Using VASP 6.6.1 at the r2SCAN+rVV10 level, we have calculated the band gaps of 9 crystals of space group Pmmn. The results are collected in the table below. Structural relaxation was carried out beforehand at the rev-vdW-DF2 level. The mean atomic mass listed in the table is obtained from the composition alone and not from the calculations.

| crystal | mean atomic mass (u) | band gap (eV) |
|---|---|---|
| CrClO | 34.48 | 1.41 |
| CrBrO | 49.30 | 1.13 |
| InBN2 | 38.41 | 0.85 |
| WMoSe4 | 99.28 | 1.00 |
| VClO | 34.13 | 0.15 |
| NiSBr | 56.89 | 0.00 |
| Sb2O3 | 58.30 | 1.47 |
| BSbN2 | 40.15 | 0.00 |
| AlBN2 | 16.45 | 3.93 |

Within this set, the band gap shows no evident dependence on the mean atomic mass.